## Table of density and volume per atom for crystals of space group P4/mmm that contain oxygen

Using MACE 0.3.16 with MACE-MPA-0, the density and volume per atom were computed for 8 crystals of space group P4/mmm that contain oxygen. The table below summarises the results. The mean atomic mass was determined from the chemical formula and not from the calculations.

| crystal | mean atomic mass (u) | density (g/cm³) | volume per atom (Å³) |
|---|---|---|---|
| NbBrO2 | 51.20 | 4.157 | 20.452 |
| Ba2SO | 80.68 | 4.731 | 28.316 |
| KCu4O3 | 42.66 | 5.082 | 13.938 |
| ZnSn3O4 | 60.69 | 5.521 | 18.254 |
| Y8Te3SO8 | 62.70 | 5.557 | 18.738 |
| La2ScAlO6 | 44.58 | 6.022 | 12.290 |
| GdBi2ClO4 | 84.33 | 7.951 | 17.613 |
| ScRuBi2O6 | 66.00 | 8.335 | 13.148 |

No crystal in the table exceeded Ba2SO in volume per atom (28.316 Å³), and none fell below La2ScAlO6 (12.290 Å³). On the whole, where the density was higher, the volume per atom was smaller. This tendency did not hold for Y8Te3SO8 and KCu4O3. Although Y8Te3SO8 had the higher density (5.557 g/cm³ against 5.082 g/cm³), its volume per atom of 18.738 Å³ was larger than the 13.938 Å³ of KCu4O3. Although each atom of Y8Te3SO8 took up more volume, Y8Te3SO8 was denser than KCu4O3. This was because its average atomic mass, 62.70 u, was higher than that of KCu4O3, 42.66 u. It should be kept in mind that calculations of this kind did not establish that each crystal could be prepared, and some existed only in theory.